Table of density and mean nearest-neighbour distance for crystals that contain cadmium

The density and mean nearest-neighbour distance given here for 12 crystals that contain cadmium are calculated values, obtained with PET-OMat-S in UPET 0.3.1. The mean atomic mass listed in the table is obtained from the formula alone.

| crystal | mean atomic mass (u) | density (g/cm³) | mean nearest-neighbour distance (Å) |
|---|---|---|---|
| Ca3CdF8 (Pm-3m) | 32.1 | 3.813 | 2.3865 |
| Zn2Cd2TeSe3 (Fmm2) | 90.0 | 5.318 | 2.5747 |
| ZnCd2HgS4 (P3m1) | 77.4 | 5.171 | 2.4936 |
| Lu2CdPd2 (P4/mbm) | 135.0 | 10.575 | 2.8663 |
| Cd2SeS (P6_3mc) | 84.0 | 4.982 | 2.6008 |
| CdO (P4_2/mmc) | 64.2 | 6.354 | 2.2427 |
| AlCd7 (P4/mmm) | 101.7 | 7.630 | 3.1129 |
| Cs4CdPb3Br12 (Im-3m) | 111.2 | 4.473 | 3.1605 |
| ZnCd2Te3 (I-4m2) | 112.2 | 5.481 | 2.7813 |
| ZnCd4HgTe6 (Pm) | 123.4 | 5.815 | 2.8066 |
| ZrInCdNi2 (Cmmm) | 87.2 | 8.335 | 2.6380 |
| CdHgAs4 (F222) | 102.1 | 6.248 | 2.5723 |

Crystals with a larger mean nearest-neighbour distance tend to have a higher mean atomic mass as well. An exception is formed by AlCd7 and ZnCd2Te3: AlCd7 has the larger mean nearest-neighbour distance (3.1129 Å against 2.7813 Å), yet its mean atomic mass is lower (101.7 u against 112.2 u). Likewise, ZrInCdNi2 is found to have a larger mean nearest-neighbour distance than CdHgAs4, 2.6380 Å as opposed to 2.5723 Å, while its mean atomic mass is nevertheless lower, with 87.2 u for ZrInCdNi2 and 102.1 u for CdHgAs4. The largest mean nearest-neighbour distance in the table is found for Cs4CdPb3Br12 (3.1605 Å), the smallest for CdO (2.2427 Å).